Listed below are the band gaps of 11 crystals that contain magnesium, as calculated with WC in FLEUR MaX-R8.1. These calculations start from structures that had already been relaxed with r2SCAN. Of the listed quantities, only the mean atomic mass is not a calculated result, since the formula fixes it.

| crystal | structure | band gap (eV) | mean atomic mass (u) |
|---|---|---|---|
| MgPt | R-3m | 0.0 | 109.7 |
| MgCdTe2 | P-3m1 | 0.0 | 98.0 |
| MgMn6Sn6 | P6/mmm | 0.0 | 82.0 |
| MgNi2Te3 | P6_322 | 0.0 | 87.4 |
| MgAg3 | Cu3Au type | 0.0 | 87.0 |
| Mg2ZrTiO6 | P4/mmm | 0.7 | 28.4 |
| MgMoN2 | P6_3/mmc | 0.8 | 37.1 |
| Mg5CdO6 | P4/mmm | 1.4 | 27.5 |
| MgCdSeS | Pmm2 | 1.5 | 61.9 |
| MgTe | zinc blende | 2.3 | 76.0 |
| MgH2 | Pbcn | 3.5 | 8.8 |

Across the table, a smaller band gap is mostly found in crystals whose mean atomic mass is higher. One exception is MgTe: its mean atomic mass is higher than that of Mg2ZrTiO6 (76.0 u against 28.4 u), yet its band gap is larger, at 2.3 eV against 0.7 eV.